### Crystals of space group Cm: calculated band gap, mean nearest-neighbour distance and transverse speed of sound

Calculations with r2SCAN, run in VASP, gave the band gap, mean nearest-neighbour distance and transverse speed of sound of 10 crystals of space group Cm, which are listed in the table.

| crystal | band gap (eV) | mean nearest-neighbour distance (Å) | transverse speed of sound (km/s) |
|---|---|---|---|
| In3SbAsP | 0.00 | 2.62 | 2.29 |
| Mg4TeS3 | 2.49 | 2.49 | 2.62 |
| Si6GeSn | 0.60 | 2.39 | 4.19 |
| In2CdSnAsP3 | 0.67 | 2.55 | 2.53 |
| AlIn2AsP2 | 1.39 | 2.45 | 2.92 |
| GaAl3N4 | 4.13 | 1.89 | 5.62 |
| GaInN2 | 0.81 | 2.00 | 3.44 |
| Cu2HgSiTe3S | 0.25 | 2.42 | 1.97 |
| Si2GeO6 | 5.02 | 1.80 | 5.38 |
| AlGa2Cd3As3Se3 | 0.96 | 2.50 | 2.33 |

Across the table, the mean nearest-neighbour distance was generally smaller for crystals whose transverse speed of sound was higher. The tendency did not hold for In2CdSnAsP3 and Cu2HgSiTe3S. Although the transverse speed of sound of In2CdSnAsP3 was higher (2.53 km/s, compared with 1.97 km/s), its mean nearest-neighbour distance came out larger (2.55 Å, compared with 2.42 Å). The highest transverse speed of sound in the table was found for GaAl3N4 (5.62 km/s), the lowest transverse speed of sound for Cu2HgSiTe3S (1.97 km/s). A mean transverse speed of sound of 2.52 km/s was found for the 4 crystals that contain arsenic, and one of 3.87 km/s for all others.